For 10 films that contain iron, the mean nearest-neighbour distance, density of states near the Fermi level and net spin moment per atom were calculated with LDA using SIESTA, and the results are given below.

| crystal | crystal structure | film | mean nearest-neighbour distance (Å) | DOS within 0.2 eV of the Fermi level (states/eV per atom) | net moment per atom (μB) |
|---|---|---|---|---|---|
| Fe2PdPt(110) | Pmmm | 6.5 Å | 2.567 | 0.9 | 1.670 |
| Fe2RhRu(110) | – | 8 Å, Rh at the surface | 2.479 | 1.5 | 1.642 |
| HfFe2Ni2W(100) | – | 8 Å, Fe at the surface | 2.475 | 1.1 | 0.516 |
| FeRu(110) | – | 8 Å, Ru at the surface | 2.466 | 1.5 | 1.321 |
| NaLiFe2As2(100) | – | 8 Å, Na at the surface | 2.411 | 0.6 | 0.433 |
| Fe2Co3W(010) | – | 12 Å, W at the surface | 2.394 | 1.3 | 1.310 |
| FeNi(110) | – | 9 Å, Fe at the surface | 2.394 | 1.0 | 1.613 |
| LiFeAs(100) | – | 8 Å, Li at the surface | 2.385 | 0.7 | 0.474 |
| FeNiPd(010) | Imm2 | 3.5 Å | 2.375 | 1.4 | 1.396 |
| FeCo(010) | – | 12 Å, Fe at the surface | 2.369 | 1.1 | 2.133 |

The mean nearest-neighbour distance ranges from 2.369 Å for FeCo(010) to 2.567 Å for Fe2PdPt(110). No clear tendency links the density of states near the Fermi level of these crystals to their mean nearest-neighbour distance.